### Films with (100) faces that contain silicon compared by density of states near the Fermi level and surface energy

Using CP2K with LDA, density of states near the Fermi level and surface energy were calculated for 10 films with (100) faces that contain silicon. The table gives the results.

| crystal | crystal structure | film | DOS within 0.2 eV of the Fermi level (states/eV per atom) | surface energy (J/m²) |
|---|---|---|---|---|
| TiCoSi(100) | Pnma | 12.1 Å | 0.89 | 3.129 |
| TiNiSi2(100) | Pmmn | 9.6 Å | 0.57 | 1.661 |
| Si2Ge2SnC(100) | Imm2 | 7.2 Å | 0.24 | 0.999 |
| ZrCo2Si2(100) | I4/mmm | 5.6 Å | 1.06 | 3.034 |
| TiCoNiSi6(100) | I4mm | 5.4 Å | 0.49 | 1.798 |
| ZrNiSi2(100) | Pmn2_1 | 7.7 Å | 0.33 | 1.724 |
| Ti2SiGe3(100) | C2 | 8.7 Å | 0.49 | 1.750 |
| ZrTiSi3Ge(100) | C2 | 6.5 Å | 0.58 | 1.908 |
| TiSi(100) | Cmmm | 3.6 Å | 1.02 | 1.970 |
| CoNiSi4(100) | P4/nmm | 7.5 Å | 0.41 | 1.878 |

Broadly, where the density of states near the Fermi level is higher, the surface energy is higher too. TiNiSi2(100) and CoNiSi4(100) go against this: TiNiSi2(100) has the higher density of states near the Fermi level (0.57 states/eV per atom against 0.41 states/eV per atom), yet its surface energy is lower, 1.661 J/m² against 1.878 J/m². Mean surface energy: 2.460 J/m² for the 4 crystals that contain cobalt, 1.669 J/m² for all others.